Calculated here with HSE06@PBE in GPAW 26.7.0: gap between filled and empty levels and maximum atomic spin moment of 9 chlorine vacancies, one row per crystal. Before these calculations, all crystal structures had been relaxed with PBEsol.

| crystal | crystal structure | defect | gap between filled and empty levels (eV) | max. spin moment of an atom (μB) |
|---|---|---|---|---|
| NaLiCl2 | P4/mmm | Cl vacancy (next to 4 Li and 2 Na), cell of 31 atoms | 1.127 | 0.021 |
| Cs2SnCl6 | Fm-3m | Cl vacancy, cell of 35 atoms | 0.864 | 0.203 |
| Li6BrCl5 | P2/m | Cl vacancy (site 2 of 3), cell of 23 atoms | 0.818 | 0.016 |
| LiCl | R-3m | Cl vacancy, +1% biaxial strain in the (111) plane, cell of 31 atoms | 1.557 | 0.014 |
| Sr2NCl | R-3m | Cl vacancy, +1% biaxial strain in the (0001) plane, cell of 27 atoms | 0.909 | 0.013 |
| KCl | Immm | Cl vacancy, −1% biaxial strain in the (110) plane, cell of 31 atoms | 0.666 | 0.007 |
| NaCl | rock salt | Cl vacancy, cell of 53 atoms | 0.878 | 0.014 |
| BaCl2 | Pnma | Cl vacancy (3-fold site), cell of 23 atoms | 0.907 | 0.019 |
| BaHCl | P4/nmm | Cl vacancy, cell of 23 atoms | 1.068 | 0.015 |

Knowing the maximum atomic spin moment of a crystal here says little about its gap between filled and empty levels. The largest gap between filled and empty levels in the table belongs to the Cl vacancy in LiCl (1.557 eV), the smallest gap between filled and empty levels to the Cl vacancy in KCl (0.666 eV).